## Table of Young's modulus, Debye temperature and volume per atom for crystals that contain selenium

Calculated values of Young's modulus, Debye temperature and volume per atom are given for 8 crystals that contain selenium. All calculations were carried out in VASP 6.6.1 at the r2SCAN level.

```
crystal	structure	Young's modulus (GPa)	elastic Debye temperature (K)	volume per atom (Å³)
GeSe2	I-42d	31.20	181.06	28.17
In2AgAsSe2	I-4m2	47.02	193.89	28.25
MgSe	zinc blende	48.31	264.05	26.18
Pb4Te2SeS	Pmmm	69.24	196.25	31.71
Sn3PbSe2S2	P4/mmm	78.53	249.30	26.50
SnSe	rock salt	80.04	253.07	27.21
EuSe	rock salt	80.94	239.37	28.40
MnBe3Se4	P-43m	97.09	368.14	19.20
```

A tendency is seen for the Debye temperature to be lower where the volume per atom is larger. Against this tendency, the Debye temperature of Pb4Te2SeS (196.25 K) is higher than that of GeSe2 (181.06 K), even though the volume per atom of Pb4Te2SeS (31.71 Å³) is larger than that of GeSe2 (28.17 Å³). The volume per atom ranges from 19.20 Å³ for MnBe3Se4 to 31.71 Å³ for Pb4Te2SeS.